This brief covers 10 point defects in crystals that contain tungsten. Their change in volume per atom, density of states near the Fermi level and distance to the site's neighbours were calculated with r2SCAN+D3(BJ), run in VASP.

```
crystal	crystal structure	defect	change in volume (%)	DOS within 0.4 eV of the Fermi level (states/eV per atom)	mean distance to neighbours (Å)
NbW2MoSe8	P-6m2	25% Bi	3.498	0.29	2.894
NbWSe2S2	P-6m2	25% Sb	3.062	0.36	3.000
TaWSeS3	P3m1	16.7% Sb	2.881	0.28	2.983
NbW3SeS7	P3m1	4.76% Sb	1.166	0.34	2.767
NbWMo2Se8	Pmm2	As-doped, cell of 24 atoms	-0.158	0.28	2.552
NbWSe4	P-6m2	As-doped, cell of 24 atoms	-0.310	0.51	2.531
TiWMoS6	P3m1	4.17% As	-0.352	0.27	2.531
VWSe2S2	P3m1	N-doped, cell of 24 atoms	-1.134	0.20	2.003
ReW2MoSe8	Pmm2	Cl-doped, cell of 24 atoms	-1.235	0.36	2.503
HfWTe2Se2	P-6m2	As-doped, cell of 24 atoms	-1.865	0.36	2.592
```

The largest distance to the site's neighbours belongs to NbWSe2S2 with 25% Sb and the smallest distance to the site's neighbours to N-doped VWSe2S2. As a tendency, a larger distance to the site's neighbours goes with a larger change in volume per atom. As-doped HfWTe2Se2 and As-doped NbWSe4 run against this: As-doped HfWTe2Se2 has the larger distance to the site's neighbours (2.592 Å against 2.531 Å), yet its change in volume per atom is smaller, −1.865 % against −0.310 %.